### Calculated band gap, formation energy, density and mean nearest-neighbour distance of crystals that contain barium

Using the unnamed code with r2SCAN, the band gap, formation energy, density and mean nearest-neighbour distance were calculated for 10 crystals that contain barium, and the results are gathered in the table.

\begin{tabular}{lrrrrr}
\hline
crystal & structure & band gap (eV) & formation energy (eV/atom) & density (g/cm³) & mean nearest-neighbour distance (Å) \\
\hline
Ba2TaAlO6 & Fm-3m & 4.137 & -3.30 & 7.58 & 2.15 \\
BaSc2ZrO6 & R32 & 3.626 & -3.47 & 5.21 & 2.06 \\
Ba2NbAlO6 & P4/mmm & 0.705 & -3.17 & 6.33 & 2.13 \\
BaCaAlRuO6 & F-43m & 0.572 & -2.52 & 5.73 & 2.09 \\
BaSrGe2O6 & P4/mmm & 0.430 & -2.37 & 6.73 & 2.08 \\
BaBi & P-6m2 & 0.000 & -1.08 & 6.24 & 3.40 \\
BaRh2 & cubic Laves & 0.000 & -0.15 & 9.39 & 2.94 \\
Ba2LuCu3O6 & P4/mmm & 0.000 & -2.10 & 7.01 & 2.06 \\
Ba2RuSnO6 & P4/mmm & 0.000 & -2.19 & 7.29 & 2.19 \\
BaSi2 & CdI2 type & 0.000 & -0.42 & 4.19 & 2.73 \\
\hline
\end{tabular}

The mean band gap is 1.353 eV among the 7 crystals that contain oxygen and 0.000 eV among the rest. In this set the band gap and the formation energy pull in opposite directions: where the band gap is larger, the formation energy is mostly lower. Ba2TaAlO6 does not fit this tendency: its band gap is larger than that of BaSc2ZrO6 (4.137 eV against 3.626 eV), yet its formation energy is higher (-3.30 eV/atom against -3.47 eV/atom).